Density, bulk modulus, shear modulus and mean nearest-neighbour distance across crystals that contain sulfur

This page collects 13 crystals that contain sulfur together with their density, bulk modulus, shear modulus and mean nearest-neighbour distance, which we calculated with PET-OMat-S using UPET.

| crystal | density (g/cm³) | bulk modulus (GPa) | shear modulus (GPa) | mean nearest-neighbour distance (Å) |
|---|---|---|---|---|
| Na3BSeS2 (C2/c) | 2.34 | 15.8 | 10.7 | 2.2840 |
| Mg5Te4S (R3m) | 3.44 | 35.8 | 12.1 | 2.7058 |
| CdAg2PbTeS3 (Cm) | 5.61 | 43.3 | 12.2 | 2.5911 |
| Hg6Te5S (Cm) | 7.37 | 34.5 | 12.5 | 2.7859 |
| ZnPbSeS (R3m) | 5.97 | 39.5 | 14.0 | 2.5078 |
| Mg3Hg3Se5S (Cm) | 5.42 | 44.1 | 15.1 | 2.5816 |
| CdAg2SiSe2S2 (C2) | 4.90 | 50.5 | 15.7 | 2.3531 |
| Zr2PtSnS8 (C2/c) | 4.51 | 35.3 | 20.4 | 2.4833 |
| Sn5TeSe2S2 (R-3m) | 5.69 | 48.3 | 22.2 | 2.9985 |
| Zn4HgS5 (R3m) | 4.82 | 64.2 | 29.0 | 2.3737 |
| GaW4S8 (F-43m) | 7.46 | 87.8 | 40.2 | 2.3468 |
| Cu2B2Te3S (C2) | 5.93 | 76.5 | 43.3 | 2.1691 |
| ScS (NiAs type) | 3.51 | 91.0 | 48.1 | 2.6334 |

Knowing the shear modulus of a crystal here does not tell you much about its density, since the two are not related in any obvious way. Looking at the density, the values span from 2.34 g/cm³ for Na3BSeS2 to 7.46 g/cm³ for GaW4S8. A similar shear modulus does not guarantee a similar density, as Mg5Te4S and CdAg2PbTeS3 show. Their shear modulus values are 12.1 GPa and 12.2 GPa, but their density values are 3.44 g/cm³ and 5.61 g/cm³.

Calculations of this kind do not tell us whether all of these crystals can actually be made, and some of them exist only on paper.